Films that contain barium: surface energy and mean nearest-neighbour distance

In the following table, 7 films that contain barium are compared by their surface energy and mean nearest-neighbour distance. These values come from calculations with SevenNet-0+D3(BJ) in SevenNet.

\begin{tabular}{lrrrr}
\hline
crystal & crystal structure & film & surface energy (J/m²) & mean nearest-neighbour distance (Å) \\
\hline
Ba2YNbO6(110) & Fm-3m & 11.9 Å & 1.415 & 2.18 \\
Ba3In2O6(101) & I4/mmm & 12.3 Å & 0.820 & 2.27 \\
BaCaS2(11-20) & R-3m & 4.2 Å & 0.759 & 2.73 \\
BaSeS(010) & Cc & 4.9 Å & 0.504 & 2.54 \\
Ba3ZnN2O(110) & P4/mmm & 8.6 Å & 0.468 & 2.28 \\
BaIF(100) & P4/nmm & 11.5 Å & 0.406 & 2.92 \\
BaNiF6(11-20) & R-3m & 11.0 Å & 0.277 & 1.92 \\
\hline
\end{tabular}

No clear tendency links the mean nearest-neighbour distance to the surface energy in these results. Of the crystals in the table, BaIF(100) has the largest mean nearest-neighbour distance, at 2.92 Å, and BaNiF6(11-20) has the smallest mean nearest-neighbour distance, at 1.92 Å.